## Crystals of 5 elements: formation energy and band gap

We consider 7 crystals of 5 elements. Their formation energy and band gap, given in the table, are results of r2SCAN calculations carried out in GPAW. It should be kept in mind that the mean atomic mass follows from the formula alone and is not a computed result.

```
crystal               formation energy (eV/atom)  mean atomic mass (u)  band gap (eV)
Zr2Zn4SiGeN8 (P1)                          −0.83                  41.0           2.74
CsKInAgCl6 (F-43m)                         −1.64                  60.7           1.55
ZrHfTi2Si4Ge4 (C222)                       −0.44                  64.0           0.00
Al2GaCd3As3Se3 (Cm)                        −0.64                  76.9           1.32
TiSn3Te2Se2S4 (C2/m)                       −0.58                  78.8           0.00
Ag2HgGeTe3Se (Aem2)                        −0.16                 118.8           0.00
Cd4Hg4Te6SeS (Pmm2)                        −0.41                 133.0           0.20
```

If we separate the 3 crystals that contain tellurium from the rest, we find a mean band gap of 0.07 eV for them and of 1.40 eV for the others. A general tendency may be observed here: the higher the formation energy, the smaller, as a rule, the band gap. Consider, as a counterexample, Cd4Hg4Te6SeS and TiSn3Te2Se2S4. The formation energy is −0.41 eV/atom for Cd4Hg4Te6SeS and −0.58 eV/atom for TiSn3Te2Se2S4, whereas the band gap is 0.20 eV and 0.00 eV, so the band gap of Cd4Hg4Te6SeS is larger despite its higher formation energy.